Poisson's ratio, bulk modulus and lattice parameter a in a set of crystals of space group P6_3/mcm

For this report, the Poisson's ratio, bulk modulus and lattice parameter a of 8 crystals of space group P6_3/mcm were calculated with MACE-MPA-0 using MACE 0.3.16, and the results are collected in the following table.

| crystal | Poisson's ratio | bulk modulus (GPa) | a (Å) |
|---|---|---|---|
| Zr5Bi3As | 0.258 | 109.69 | 8.7827 |
| Sc5PtSb3 | 0.269 | 72.97 | 8.6794 |
| Sc5FeSb3 | 0.278 | 65.01 | 8.6611 |
| Zr3Ta2Si3 | 0.280 | 167.10 | 7.8262 |
| Zr3Mo2Si3 | 0.301 | 173.44 | 7.7422 |
| Sr6GaN5 | 0.306 | 60.21 | 6.7235 |
| Y2Si3O9 | 0.349 | 123.28 | 6.5924 |
| Hf3V2Al3 | 0.352 | 127.34 | 7.9199 |

The two ends of the range of Poisson's ratio are Hf3V2Al3, with the highest Poisson's ratio of 0.352, and Zr5Bi3As, with the lowest Poisson's ratio of 0.258. In most cases, the crystals with a larger lattice parameter a are the ones whose Poisson's ratio is lower, so the two properties tend to change in opposite directions. Hf3V2Al3 does not follow this trend, however: its lattice parameter a is larger than that of Zr3Mo2Si3 (7.9199 Å against 7.7422 Å), yet its Poisson's ratio, 0.352, is higher than the 0.301 of Zr3Mo2Si3.